Below are the effective electron mass, density and formation energy of 7 crystals that contain tellurium. The values are results of LDA calculations carried out with CP2K 2026.2.

| crystal | electron mass (mₑ) | density (g/cm³) | formation energy (eV/atom) |
|---|---|---|---|
| Cd5TeSeS3 (Imm2) | 0.1 | 5.380 | −0.56 |
| Zn4TeSeS2 (Pm) | 0.1 | 5.142 | −0.70 |
| Ga4Te2SeS (P3m1) | 0.1 | 5.210 | −0.44 |
| Mg6TeSe5 (P31m) | 0.2 | 3.425 | −1.11 |
| Ga3Te2Se (C2/m) | 0.2 | 5.435 | −0.40 |
| In2Sb2Te3S3 (Cm) | 0.2 | 5.987 | −0.28 |
| MgMnTeSe (Pmm2) | 0.5 | 4.348 | −0.53 |

The density and the formation energy tend to increase together: crystals with a higher density mostly have a higher formation energy. One exception is Cd5TeSeS3. Its density is higher than that of Ga4Te2SeS (5.380 g/cm³ against 5.210 g/cm³), but its formation energy, −0.56 eV/atom, is lower than that of Ga4Te2SeS, −0.44 eV/atom.

Separating the 4 crystals that contain sulfur from the others gives mean densities of 5.430 g/cm³ and 4.403 g/cm³, respectively. The density is highest for In2Sb2Te3S3 (5.987 g/cm³) and lowest for Mg6TeSe5 (3.425 g/cm³).